The table below gives the Debye temperature, Poisson's ratio and estimated Vickers hardness of 13 crystals of four elements, which I calculated with PET-OMat-S in UPET.

| crystal | structure | elastic Debye temperature (K) | Poisson's ratio | estimated Vickers hardness (GPa) |
|---|---|---|---|---|
| AlGa3Sb2As2 | Fmm2 | 287.85 | 0.238 | 5.0 |
| Al2Ga2Sb3As | Fmm2 | 278.97 | 0.244 | 4.6 |
| Ga2InSbP2 | I-4m2 | 297.74 | 0.253 | 5.0 |
| AlGaInAs3 | Cc | 295.27 | 0.262 | 4.9 |
| Al2GaSbP2 | Imm2 | 370.45 | 0.263 | 5.6 |
| GaIn4As3P2 | Imm2 | 270.54 | 0.264 | 4.5 |
| AlGaPN | Pm | 513.79 | 0.265 | 8.5 |
| Al2In2SbAs3 | Pm | 271.51 | 0.267 | 4.4 |
| Ga2InBSb4 | Pmm2 | 239.93 | 0.270 | 4.1 |
| GaIn5As3P3 | P31m | 268.63 | 0.271 | 4.4 |
| Ga2InSbP2 | Imm2 | 283.33 | 0.274 | 4.6 |
| In4As2PN | Cm | 262.52 | 0.292 | 4.4 |
| AlIn2As2N | Imm2 | 191.27 | 0.413 | 2.0 |

On the whole, the estimated Vickers hardness falls as the Poisson's ratio rises, though not for every pair. The tendency does not hold for AlGaPN and Al2Ga2Sb3As. Although AlGaPN has the higher Poisson's ratio, 0.265 compared with 0.244, its estimated Vickers hardness of 8.5 GPa is higher than the 4.6 GPa of Al2Ga2Sb3As. There is a further exception in my results. For Ga2InSbP2 (Imm2) I obtain a Poisson's ratio of 0.274 and an estimated Vickers hardness of 4.6 GPa, whereas for Al2In2SbAs3 the values are 0.267 and 4.4 GPa. So Ga2InSbP2 (Imm2) has the higher Poisson's ratio, yet its estimated Vickers hardness is higher than that of Al2In2SbAs3. I find a mean Poisson's ratio of 0.260 for the 10 crystals that contain gallium and of 0.324 for the remainder. AlIn2As2N has the highest Poisson's ratio in the table, at 0.413, and AlGa3Sb2As2 the lowest, at 0.238.

The calculations do not establish that each of these crystals can be made, and some of them are purely hypothetical.